We calculated the densities of 10 crystals of three elements with PBE+D3(BJ), using VASP, and list them in the table. The mean atomic mass needs no calculation of the crystal, since it follows from the formula alone.

```
crystal          density (g/cm³)  mean atomic mass (u)
HgCdSe2 (P-4m2)              6.7                   118
InAuBr4 (P3m1)               6.3                   105
W2TeS3 (P-6m2)               8.6                    99
CuTeBr (Fddd)                5.7                    90
BaGeAs2 (P3m1)               4.5                    90
AgBiCl4 (C2/m)               4.6                    76
Zr4Te3S5 (Pm)                5.1                    76
Mo2SeS3 (P2/m)               5.7                    61
MgCd3O4 (P3m1)               5.7                    53
ZnPO3 (R3)                   3.3                    29
```

The highest density belongs to W2TeS3 (8.6 g/cm³) and the lowest to ZnPO3 (3.3 g/cm³). The mean atomic mass and the density largely go together: a higher mean atomic mass usually comes with a higher density. BaGeAs2 and MgCd3O4 provide a counterexample. The mean atomic mass of BaGeAs2 is higher (90 u against 53 u), but the density of BaGeAs2 is lower (4.5 g/cm³ against 5.7 g/cm³). Density is the mean atomic mass divided by the volume per atom, so a crystal with heavier atoms can still be less dense if each atom takes up enough room. This is the case for BaGeAs2, with 33.1 Å³ per atom against 15.5 Å³ for MgCd3O4.